## Calculated mean nearest-neighbour distance and minimum direct gap for crystals that contain antimony

Values of mean nearest-neighbour distance and minimum direct gap for 9 crystals that contain antimony follow. They were calculated with r2SCAN in the unnamed code.

\begin{tabular}{lrr}
\hline
crystal & mean nearest-neighbour distance (Å) & minimum direct gap (eV) \\
\hline
Al2GaBiSb4 (P-4m2) & 2.723 & 0.68 \\
TaSbP4O10 (Pc) & 1.655 & 2.07 \\
Ba2InSbO6 (P4/mmm) & 2.184 & 1.74 \\
SrCaCd4Sb4 (C2/m) & 2.965 & 0.48 \\
ZnCdSb4 (F222) & 2.778 & 0.30 \\
Ba2AgSbO6 (I4/m) & 2.156 & 1.10 \\
Zr2SbAs3S12 (Pm) & 2.236 & 1.36 \\
Ga3SbAs2 (Pm) & 2.480 & 0.23 \\
AlSb (wurtzite) & 2.672 & 1.40 \\
\hline
\end{tabular}

As the mean nearest-neighbour distance rises, the minimum direct gap mostly falls. Al2GaBiSb4 is an exception: its mean nearest-neighbour distance is larger than that of Ga3SbAs2 (2.723 Å against 2.480 Å), yet its minimum direct gap is larger (0.68 eV against 0.23 eV).